Crystals that contain tantalum: density of states near the Fermi level, formation energy and volume per atom

The table below lists 7 crystals that contain tantalum with their density of states near the Fermi level, formation energy and volume per atom. All values were calculated with PBEsol in GPAW.

| crystal | DOS within 0.2 eV of the Fermi level (states/eV per atom) | formation energy (eV/atom) | volume per atom (Å³) |
|---|---|---|---|
| TiTaSiGe (Pm) | 0.54 | −0.5271 | 15.4 |
| TaNbMoC3 (P3m1) | 0.46 | −0.4114 | 10.7 |
| TaCuIr2 (P4/mmm) | 0.19 | −0.3899 | 14.2 |
| TiTaAl4 (Amm2) | 0.42 | −0.3388 | 15.7 |
| TaAl2C2 (P6_3/mmc) | 0.24 | −0.2025 | 12.2 |
| Ta5Nb (P2/m) | 1.31 | 0.0018 | 17.7 |
| TaCo (WC type) | 1.41 | 0.1839 | 14.1 |

Among these crystals, Ta5Nb has the largest volume per atom (17.7 Å³) and TaNbMoC3 the smallest (10.7 Å³). We do not see any clear link between volume per atom and density of states near the Fermi level for these crystals. TaCuIr2 and TaCo have nearly the same volume per atom (14.2 Å³ and 14.1 Å³), but their density of states near the Fermi level differs clearly: 0.19 states/eV per atom against 1.41 states/eV per atom.